Crystals that contain gallium and their calculated elastic constant C44 and transverse speed of sound

The following table gives the calculated elastic constant C44 and transverse speed of sound for each of 9 crystals that contain gallium. All values were obtained with optB86b-vdW in VASP 6.6.1.

```
crystal,structure,C44 (GPa),transverse speed of sound (km/s)
Ru3GaC,Pm-3m,96,3.57
GaAs,zinc blende,52,2.80
LiGa,Fd-3m,45,2.55
ScGa3,Cu3Au type,36,2.52
GaSb,zinc blende,37,2.30
GaAgSe2,P-4m2,19,1.67
GaAgTe2,P-4m2,20,1.56
Ga2Pt,antifluorite,25,1.39
Ga2Au,antifluorite,21,1.28
```

The highest elastic constant C44 in the table belongs to Ru3GaC (96 GPa), the lowest to GaAgSe2 (19 GPa). A general tendency may be observed here: the higher the elastic constant C44, the higher, as a rule, the transverse speed of sound. Consider, as a counterexample, Ga2Pt and GaAgSe2. The elastic constant C44 is 25 GPa for Ga2Pt and 19 GPa for GaAgSe2, whereas the transverse speed of sound is 1.39 km/s and 1.67 km/s, so the transverse speed of sound of Ga2Pt is lower despite its higher elastic constant C44.